For 6 sheets that contain tellurium we calculated the band gap, ionisation energy and electron affinity with SCAN in VASP, and the table collects the results. One thing to keep in mind is that the structures were relaxed with rev-vdW-DF2 before these calculations were done.

```json
[
  {"crystal": "Sb4Te3Se3", "form": "2 layers", "band gap (eV)": 0.4, "ionisation energy (eV)": 5.1, "electron affinity (eV)": 4.703},
  {"crystal": "SnSb2Te4", "form": "2 layers", "band gap (eV)": 0.4, "ionisation energy (eV)": 4.7, "electron affinity (eV)": 4.371},
  {"crystal": "SnBiSbTe4", "form": "single layer", "band gap (eV)": 0.7, "ionisation energy (eV)": 5.1, "electron affinity (eV)": 4.343},
  {"crystal": "GeBi2Te4", "form": "single layer", "band gap (eV)": 1.1, "ionisation energy (eV)": 5.3, "electron affinity (eV)": 4.204},
  {"crystal": "MoTe2", "form": "3 layers", "band gap (eV)": 1.0, "ionisation energy (eV)": 4.9, "electron affinity (eV)": 3.957},
  {"crystal": "WMoTe4", "form": "single layer", "band gap (eV)": 1.2, "ionisation energy (eV)": 4.9, "electron affinity (eV)": 3.662}
]
```

Of all the crystals here, Sb4Te3Se3 has the largest electron affinity, at 4.703 eV, and WMoTe4 has the smallest, at 3.662 eV. The band gap and the electron affinity mostly pull in opposite directions here. Where the band gap is larger, the electron affinity is usually smaller.

One pair that breaks the pattern is GeBi2Te4 and MoTe2. The band gap of GeBi2Te4 is 1.1 eV and that of MoTe2 is 1.0 eV, yet the electron affinity of GeBi2Te4, 4.204 eV, is larger than the 3.957 eV of MoTe2. Group the crystals into those that contain antimony, 3 of them, and the others. The mean electron affinity is 4.472 eV for the first group and 3.941 eV for the second.